For 7 crystals that contain silver, Fermi velocities were computed with revPBE, using PySCF 2.15.1, and are collected below. Before these calculations, all crystal structures had been relaxed with PBE. Mean atomic mass comes from the chemical formula, not from the calculations.

| crystal | mean atomic mass (u) | mean Fermi velocity (×10⁵ m/s) |
|---|---|---|
| Ag2Pd (Immm) | 107.39 | 10.10 |
| AgSn (Pmmn) | 113.29 | 9.31 |
| Ag3Pd (I4/mmm) | 107.51 | 10.23 |
| InAgSO (P3m1) | 67.69 | 2.81 |
| AgAu (R-3m) | 152.42 | 13.53 |
| AgPb (CsCl type) | 157.53 | 11.39 |
| AlAg (Pmmn) | 67.43 | 9.47 |

As a rule, though with exceptions, the Fermi velocity is higher in crystals whose mean atomic mass is higher. Not every pair follows the tendency. The mean atomic mass of AgSn is higher than that of Ag2Pd (113.29 u versus 107.39 u), while its Fermi velocity of 9.31 ×10⁵ m/s is lower than the 10.10 ×10⁵ m/s of Ag2Pd.